**Calculated lattice parameter a, effective electron mass and formation energy for crystals of space group P-3**

I ran r2SCAN calculations in VASP on 9 crystals of space group P-3 to get their lattice parameter a, effective electron mass and formation energy. The table gives the results.

| crystal | a (Å) | electron mass (mₑ) | formation energy (eV/atom) |
|---|---|---|---|
| K3NaTe2O6 | 6.1159 | 1.18 | -1.66 |
| K3NaSe2O6 | 5.9576 | 1.33 | -1.62 |
| Na2TeO3 | 5.7526 | 1.09 | -1.63 |
| KNa3Te2O6 | 5.9295 | 1.46 | -1.62 |
| Sr3Si6N2O12 | 7.3967 | 0.49 | -2.94 |
| ZnSiCl6 | 6.0885 | 1.40 | -1.13 |
| Ba3Si6N2O12 | 7.5194 | 0.51 | -2.97 |
| BaSr2Si6N2O12 | 7.4655 | 0.50 | -2.95 |
| Cs3Bi2AsF18 | 7.8604 | 1.75 | -2.49 |

Of all entries, ZnSiCl6 comes out with the highest formation energy (-1.13 eV/atom), while Ba3Si6N2O12 has the lowest (-2.97 eV/atom). Where the lattice parameter a is larger, the formation energy tends to be lower, with some exceptions.

An exception I find is ZnSiCl6, whose lattice parameter a (6.0885 Å) is larger than that of Na2TeO3 (5.7526 Å) while its formation energy (-1.13 eV/atom) is higher than that of Na2TeO3 (-1.63 eV/atom). A further exception appears when I compare Cs3Bi2AsF18 with BaSr2Si6N2O12. Cs3Bi2AsF18 has the larger lattice parameter a of the two, 7.8604 Å against 7.4655 Å, yet the formation energy of Cs3Bi2AsF18 is higher, with -2.49 eV/atom against -2.95 eV/atom for BaSr2Si6N2O12. Averaged over the 3 crystals that contain nitrogen, the formation energy is -2.95 eV/atom. For the rest it is -1.69 eV/atom.